## Crystals of space group R-3m that contain platinum: degree of spin polarisation near the Fermi level, net spin moment per atom and density of states near the Fermi level

Each row is one of 8 crystals of space group R-3m that contain platinum. The columns hold degree of spin polarisation near the Fermi level, net spin moment per atom and density of states near the Fermi level. The values come from PBE calculations run in VASP 6.6.1. The crystal structures were relaxed with PBEsol before these calculations.

```json
[
  {"crystal": "Co3PtSiS2", "degree of spin polarisation (%)": 2, "net moment per atom (μB)": 0.4, "DOS within 0.2 eV of the Fermi level (states/eV per atom)": 0.7},
  {"crystal": "CoPd6Pt", "degree of spin polarisation (%)": 23, "net moment per atom (μB)": 0.4, "DOS within 0.2 eV of the Fermi level (states/eV per atom)": 1.3},
  {"crystal": "CeMg4Ag2Pt", "degree of spin polarisation (%)": 64, "net moment per atom (μB)": 0.1, "DOS within 0.2 eV of the Fermi level (states/eV per atom)": 1.6},
  {"crystal": "CoNi6Pt", "degree of spin polarisation (%)": 61, "net moment per atom (μB)": 0.7, "DOS within 0.2 eV of the Fermi level (states/eV per atom)": 1.5},
  {"crystal": "Fe2Ni2Pt", "degree of spin polarisation (%)": 58, "net moment per atom (μB)": 1.4, "DOS within 0.2 eV of the Fermi level (states/eV per atom)": 0.8},
  {"crystal": "NiPt", "degree of spin polarisation (%)": 63, "net moment per atom (μB)": 0.5, "DOS within 0.2 eV of the Fermi level (states/eV per atom)": 1.4},
  {"crystal": "FePt", "degree of spin polarisation (%)": 50, "net moment per atom (μB)": 1.6, "DOS within 0.2 eV of the Fermi level (states/eV per atom)": 0.7},
  {"crystal": "MnFeCo3Pt3", "degree of spin polarisation (%)": 41, "net moment per atom (μB)": 1.5, "DOS within 0.2 eV of the Fermi level (states/eV per atom)": 1.0}
]
```

The degrees of spin polarisation near the Fermi level mostly follow the densities of states near the Fermi level. A crystal with a higher density of states near the Fermi level usually has a higher degree of spin polarisation near the Fermi level. Compare CoPd6Pt with Fe2Ni2Pt. The density of states near the Fermi level of CoPd6Pt, 1.3 states/eV per atom, is higher than the 0.8 states/eV per atom of Fe2Ni2Pt. The degree of spin polarisation near the Fermi level of CoPd6Pt, 23 %, is lower than the 58 % of Fe2Ni2Pt. This goes against the tendency. The degree of spin polarisation near the Fermi level ranges from 2 % for Co3PtSiS2 to 64 % for CeMg4Ag2Pt.